Listed here are 13 crystals that contain gallium with their elastic constant C33 and longitudinal speed of sound, calculated with PET-OMAD-S in UPET 0.3.1.

| crystal | structure | C33 (GPa) | longitudinal speed of sound (km/s) |
|---|---|---|---|
| YSc2GaN4 | R3m | 374.43 | 7.50 |
| Y6ScGaN8 | R-3m | 322.49 | 6.98 |
| Y2ScGaN4 | R-3m | 345.25 | 6.83 |
| AlGa3SbP3 | R3m | 138.87 | 5.39 |
| GaIn3Cd2O8 | R-3m | 209.36 | 5.33 |
| Ga7Sb3P4 | R3 | 130.16 | 4.78 |
| Ga2InAs2P | P3m1 | 126.84 | 4.53 |
| Ga7Sb4As3 | R3m | 109.84 | 4.14 |
| Li2AlGaSe4 | I-4 | 52.42 | 3.95 |
| GaSb | wurtzite | 99.86 | 3.85 |
| Ga3InSb3As | P3m1 | 102.56 | 3.76 |
| BaGa3Pt | I4mm | 113.88 | 3.48 |
| GaInCdTe4 | I-4 | 46.01 | 2.89 |

In general, a higher elastic constant C33 goes with a higher longitudinal speed of sound, with some exceptions. Compare BaGa3Pt and Li2AlGaSe4. The elastic constant C33 is 113.88 GPa for BaGa3Pt and 52.42 GPa for Li2AlGaSe4. The longitudinal speed of sound of BaGa3Pt, 3.48 km/s, is nevertheless lower than that of Li2AlGaSe4, 3.95 km/s. The mean elastic constant C33 is 347.39 GPa over the 3 crystals that contain yttrium and 112.98 GPa over the remaining ones.